This section turns to 13 point defects in crystals that contain palladium, whose density of states near the Fermi level and defect formation energy were computed with PBEsol as implemented in Quantum ESPRESSO 7.5 and are listed in the table that follows.

| crystal | crystal structure | defect | DOS within 0.4 eV of the Fermi level (states/eV per atom) | defect formation energy (eV) |
|---|---|---|---|---|
| Li4Pd3Pt3B2 | P2_1 | Li-on-Pt antisite (site 1 of 3), cell of 24 atoms | 0.293 | 0.3 |
| BaPd2 | cubic Laves | Ba vacancy, cell of 23 atoms | 0.332 | 0.2 |
| NbPd3 | I4/mmm | Pd vacancy (site 1 of 2), cell of 35 atoms | 0.507 | 1.4 |
| AgPd2Sn2 | P3m1 | Sn-on-Pd antisite (next to 3 Ag, 3 Pd and 5 Sn), cell of 30 atoms | 0.326 | 2.4 |
| SrPd2 | cubic Laves | Sr vacancy, cell of 23 atoms | 0.435 | 2.0 |
| CaPd2Si2 | I4/mmm | Pd vacancy, cell of 24 atoms | 0.511 | 2.2 |
| AlPd | CsCl type | Pd vacancy, cell of 31 atoms | 0.325 | 0.1 |
| Y2Pd2Pb | P4/mbm | Pd interstitial, cell of 31 atoms | 0.527 | 0.6 |
| Ni3PdSi2Ge2 | Pm | Pd vacancy, cell of 31 atoms | 0.314 | 2.0 |
| Ti2ZnPd | P4/mmm | Pd-on-Zn antisite, +2% biaxial strain in the (001) plane, cell of 32 atoms | 1.181 | -0.5 |
| PdPtTe2 | P-3m1 | Te-on-Pt antisite, cell of 36 atoms | 0.506 | 1.9 |
| PdPt3Si4 | Pm | Pd vacancy, cell of 31 atoms | 0.259 | 1.8 |
| PdPtTe2Se2 | P3m1 | Pt vacancy, cell of 23 atoms | 0.419 | 1.7 |

Within this set, the Pd-on-Zn antisite in Ti2ZnPd has the highest density of states near the Fermi level, at 1.181 states/eV per atom, whereas the Pd vacancy in PdPt3Si4 has the lowest density of states near the Fermi level, at 0.259 states/eV per atom. The defect formation energy offers little guidance as to the density of states near the Fermi level here, since the two show no clear connection across the table.

All defects are treated as neutral, with their energies given for the exchange of atoms with the pure elements.